The effective hole mass, density, effective electron mass and volume per atom shown below for 9 crystals that contain indium were calculated with PBE, with every run done in the unnamed plane-wave code.

| crystal | structure | hole mass (mₑ) | density (g/cm³) | electron mass (mₑ) | volume per atom (Å³) |
|---|---|---|---|---|---|
| GaIn5P6 | P31m | 0.1 | 4.51 | 0.05 | 25.43 |
| Al3GaIn4S12 | R3 | 0.7 | 4.10 | 0.12 | 20.14 |
| YAlInN3 | P-3m1 | 0.7 | 6.24 | 0.43 | 12.09 |
| GaInP2 | Amm2 | 0.2 | 4.35 | 0.07 | 23.53 |
| ScInN2 | Fd-3m | 0.6 | 6.36 | 0.24 | 12.26 |
| Y2Sc3AlIn2N8 | Pmm2 | 0.5 | 5.71 | 0.34 | 12.38 |
| Sc3InN4 | R-3m | 0.4 | 5.35 | 0.44 | 11.87 |
| ScGaInN3 | C2/c | 0.9 | 6.53 | 0.18 | 11.51 |
| Y2ScInN4 | I4/mmm | 0.3 | 6.00 | 0.12 | 13.62 |

GaIn5P6 has the largest volume per atom in the set, at 25.43 Å³, while the smallest volume per atom belongs to ScGaInN3, at 11.51 Å³. In this set, a larger volume per atom generally comes with a smaller effective electron mass, although the relation is not strict.

The trend has exceptions. YAlInN3 has a larger volume per atom than ScGaInN3 (12.09 Å³ against 11.51 Å³), yet its effective electron mass, 0.43 mₑ, is larger than that of ScGaInN3, 0.18 mₑ. Mean volume per atom: 12.29 Å³ for the 6 crystals that contain nitrogen, 23.03 Å³ for all others. Although the volume per atom of YAlInN3 (12.09 Å³) is close to that of ScInN2 (12.26 Å³), their effective electron mass differs clearly, at 0.43 mₑ and 0.24 mₑ. These results say nothing about whether each crystal can be made, and some of them exist only on paper.